The table below lists the volume per atom, bulk modulus, Young's modulus and density of 7 crystals of space group P2_1/c, calculated with rigid-ion Morse in LAMMPS 22 Jul 2025.

```
crystal    volume per atom (Å³)  bulk modulus (GPa)  Young's modulus (GPa)  density (g/cm³)
Ca2GeO4                    14.5                  69                  82.97              3.6
Ca2SiO4                    13.8                  80                  70.09              3.0
BaZrAl2O6                  13.3                 145                 183.82              4.7
Sc2ZnSiO6                   9.9                 182                 243.68              4.7
ZrO2                       11.8                 196                 301.63              5.8
Zn2SiSnO6                   9.7                 197                 254.00              6.4
SiGeO4                      8.9                 291                 390.12              5.1
```

There is a clear tendency in the table. Crystals whose density is higher usually have a bulk modulus that is higher. One pair that goes against it is Ca2GeO4 (density 3.6 g/cm³, bulk modulus 69 GPa) and Ca2SiO4 (density 3.0 g/cm³, bulk modulus 80 GPa). Ca2GeO4 has the higher density, yet its bulk modulus is lower.

Calculations like these do not tell us whether all of these crystals can be made. Some of them exist only on paper.